## Density, shear modulus, elastic constant C11 and elastic constant C13 of crystals of space group I-4m2

The table below lists the density, shear modulus, elastic constant C11 and elastic constant C13 of 9 crystals of space group I-4m2, all of which I calculated with HSE06 in the unnamed code.

| crystal | density (g/cm³) | shear modulus (GPa) | C11 (GPa) | C13 (GPa) |
|---|---|---|---|---|
| Mg2Cd3Te5 | 4.90 | 14 | 61.52 | 32.5 |
| Mg2Cd3Se5 | 4.65 | 17 | 77.57 | 43.0 |
| BaMgGa3 | 5.15 | 35 | 79.76 | 26.7 |
| Mg2Cd3S5 | 3.73 | 20 | 92.36 | 51.9 |
| SrTiNiAs2 | 5.65 | 29 | 128.41 | 48.7 |
| SrTaNiAs2 | 7.66 | 28 | 132.32 | 51.6 |
| SrZnCuGe2 | 6.16 | 50 | 136.63 | 39.6 |
| SrCuAuGe2 | 8.14 | 42 | 142.87 | 55.6 |
| SrCuPdGe2 | 6.91 | 37 | 144.61 | 64.3 |

On the whole, the elastic constant C11 is higher where the density is higher. The tendency does not hold for Mg2Cd3Te5 and Mg2Cd3S5: with 4.90 g/cm³ the density of Mg2Cd3Te5 is higher than the 3.73 g/cm³ of Mg2Cd3S5, while the elastic constant C11 of Mg2Cd3Te5, 61.52 GPa, is lower than that of Mg2Cd3S5, 92.36 GPa. In the series Mg2Cd3S5 3.73 g/cm³, Mg2Cd3Se5 4.65 g/cm³, Mg2Cd3Te5 4.90 g/cm³ a single element is replaced by the next one down its group each time, and each replacement raises the density. I cannot tell from these calculations whether every one of these crystals can be made. Some are known only on paper.